# Calculated maximum atomic spin moment and gap between filled and empty levels of point defects in crystals that contain nitrogen

Below are calculated values of maximum atomic spin moment and gap between filled and empty levels for 8 point defects in crystals that contain nitrogen. All calculations used PBE+D3 in VASP. The crystal structures were relaxed beforehand with a different method, PBEsol.

| crystal | crystal structure | defect | max. spin moment of an atom (μB) | gap between filled and empty levels (eV) |
|---|---|---|---|---|
| Si2N2O | Cmc2_1 | Si vacancy, cell of 29 atoms | 0.606 | 0.186 |
| Si5GeN8 | Pm | C-doped, cell of 28 atoms | 0.368 | 0.621 |
| Si2GeN4 | P2_1/m | C-doped, cell of 28 atoms | 0.363 | 0.670 |
| Si3N4 | I-43d | C-doped, cell of 28 atoms | 0.345 | 0.883 |
| Al5GaN6 | P31m | 20% Cd | 0.158 | 0.000 |
| BN | wurtzite | Hg-doped, cell of 36 atoms | 0.153 | 0.000 |
| Si3Ge3N8 | R3 | N vacancy (next to 3 Ge), cell of 27 atoms | 0.116 | 0.000 |
| Ge3N4 | I-43d | N vacancy, cell of 27 atoms | 0.107 | 0.000 |

The Si vacancy in Si2N2O has the largest maximum atomic spin moment in the table, 0.606 μB, and the N vacancy in Ge3N4 the smallest, 0.107 μB. As a rule, the maximum atomic spin moment is larger for the crystals whose gap between filled and empty levels is larger.

Compare C-doped Si3N4 and the Si vacancy in Si2N2O. The gap between filled and empty levels is 0.883 eV for C-doped Si3N4 and 0.186 eV for the Si vacancy in Si2N2O, and the maximum atomic spin moment is 0.345 μB for C-doped Si3N4 and 0.606 μB for the Si vacancy in Si2N2O. The crystal with the larger gap between filled and empty levels thus has the smaller maximum atomic spin moment, against the tendency. The 5 crystals that contain silicon have a mean maximum atomic spin moment of 0.360 μB. The others average 0.139 μB.